### Crystals of the Cu3Au type: Young's modulus and lattice parameter a

For 11 crystals of the Cu3Au type I ran PW91 calculations in SIESTA 5.4.2. The table gives the resulting Young's modulus and lattice parameter a. The mean atomic mass column comes straight from the formula.

| crystal | Young's modulus (GPa) | mean atomic mass (u) | a (Å) |
|---|---|---|---|
| TaIr3 | 497.6 | 189.40 | 3.924 |
| AgAu3 | 64.9 | 174.69 | 4.176 |
| AgPt3 | 156.6 | 173.28 | 4.003 |
| Ag3Au | 75.6 | 130.15 | 4.167 |
| TaRu3 | 339.0 | 121.04 | 3.907 |
| YIn3 | 62.1 | 108.34 | 4.654 |
| ScIn3 | 55.6 | 97.35 | 4.542 |
| Cu3Pt | 136.2 | 96.43 | 3.727 |
| TaCo3 | 343.1 | 89.44 | 3.630 |
| Cu3Pd | 134.3 | 74.26 | 3.708 |
| Mn3Si | 143.5 | 48.22 | 3.597 |

Crystals with a higher Young's modulus mostly have a smaller lattice parameter a. One exception: TaIr3 has a higher Young's modulus than Mn3Si, 497.6 GPa against 143.5 GPa, but its lattice parameter a is larger, 3.924 Å against 3.597 Å.

I see one more departure in AgPt3 and Cu3Pd. Although AgPt3 has the higher Young's modulus at 156.6 GPa (Cu3Pd: 134.3 GPa), the lattice parameter a of AgPt3 is larger, at 4.003 Å compared with 3.708 Å for Cu3Pd. 3 crystals contain tantalum. Their Young's modulus averages 393.2 GPa, against 103.6 GPa for the remaining ones.